### Crystals of space group Pm that contain oxygen compared by bulk modulus, Young's modulus and mean nearest-neighbour distance

For a first look at crystals of space group Pm that contain oxygen, the table shows the bulk modulus, Young's modulus and mean nearest-neighbour distance of 18 of them, as calculated with SevenNet-l3i5 in SevenNet 0.13.0.

```
crystal         bulk modulus (GPa)  Young's modulus (GPa)  mean nearest-neighbour distance (Å)
ZrGeSn2O8                      185                 227.86                                2.018
TiTaNb2O8                      189                 192.43                                1.975
SrZrSnPbO6                     126                 156.73                                2.168
ZrHf2SnO8                      140                 155.53                                2.066
ScZn2GaIn2O8                   146                 141.33                                2.021
ZrNb2Pb3O9                     115                 129.25                                2.146
ZrHfSn2O8                      129                 127.91                                2.063
Li4Ta3NbGe4O20                  99                 120.75                                1.822
Mg3Zn4CdO8                     118                  99.62                                2.003
Cd3CuSn2O8                     116                  98.44                                2.135
Mg2ZnCdO4                      109                  97.84                                2.016
Na2TaNbO6                      151                  95.27                                2.050
Al3BiO6                         72                  75.09                                1.791
MgZnCdCuO4                     102                  69.99                                2.011
Sr2CaMgC4O12                    67                  65.56                                1.521
HfTiV2O8                        99                  63.58                                1.848
HfV3O8                          48                  55.01                                1.832
BaMgSeO                         37                  28.24                                2.298
```

Crystals with a higher bulk modulus mostly have a higher Young's modulus as well. The trend is not followed by Na2TaNbO6 and ZrNb2Pb3O9. The bulk modulus of Na2TaNbO6 is higher (151 GPa, against 115 GPa for ZrNb2Pb3O9), while the Young's modulus of Na2TaNbO6, at 95.27 GPa, is lower than the 129.25 GPa of ZrNb2Pb3O9. The 3 crystals that contain tantalum have a mean bulk modulus of 146 GPa. For the others, the mean is 107 GPa. The bulk modulus runs from 37 GPa for BaMgSeO up to 189 GPa for TiTaNb2O8.